**Calculated volume per atom and density of crystals of space group R-3m**

The table below gives calculated volume per atom and density for 8 crystals of space group R-3m, obtained with r2SCAN as implemented in the unnamed plane-wave code. The mean atomic mass is not a calculated result. It follows directly from the chemical formula.

```
crystal,mean atomic mass (u),volume per atom (Å³),density (g/cm³)
B,10.81,7.224,2.485
CoNi2RuSi8,41.84,13.257,5.241
KLuTe2,117.32,34.447,5.655
In,114.82,26.311,7.246
HfNb3O8,48.77,10.360,7.816
Pt4B,158.23,14.125,18.602
CeSnO4,53.80,12.196,7.325
Zr3HfO8,48.35,10.935,7.342
```

There is a broad tendency for a larger volume per atom to go with a higher mean atomic mass. CoNi2RuSi8 and HfNb3O8 go against this tendency. The volume per atom of CoNi2RuSi8 is larger (13.257 Å³ compared with 10.360 Å³), but its mean atomic mass, at 41.84 u, is lower than the 48.77 u of HfNb3O8.